Listed are 6 films with (11-20) faces together with their density of states near the Fermi level and surface energy. The numbers come from calculations with AM05, run in SIESTA.

| crystal | crystal structure | film | DOS within 0.2 eV of the Fermi level (states/eV per atom) | surface energy (J/m²) |
|---|---|---|---|---|
| Na3N(11-20) | P6/mmm | 4.4 Å | 0.268 | 0.193 |
| Cd2NF(11-20) | R-3m | 3.5 Å | 0.361 | 0.989 |
| InCu2Sb(11-20) | P-6m2 | 8.4 Å | 0.499 | 1.041 |
| CaMg(11-20) | R-3m | 7.4 Å | 1.045 | 0.696 |
| TiRh(11-20) | R-3m | 10.2 Å | 1.078 | 2.127 |
| AlCoRh(11-20) | P3m1 | 6.7 Å | 1.124 | 2.366 |

The highest surface energy in the table belongs to AlCoRh(11-20), at 2.366 J/m². At the other end, Na3N(11-20) has the lowest surface energy, at 0.193 J/m². There is a general tendency for a higher density of states near the Fermi level to go with a higher surface energy. Do not expect it to hold for every pair. The trend does not hold for CaMg(11-20) compared with Cd2NF(11-20). Although CaMg(11-20) has the higher density of states near the Fermi level, 1.045 states/eV per atom against 0.361 states/eV per atom, its surface energy of 0.696 J/m² is lower than the 0.989 J/m² of Cd2NF(11-20).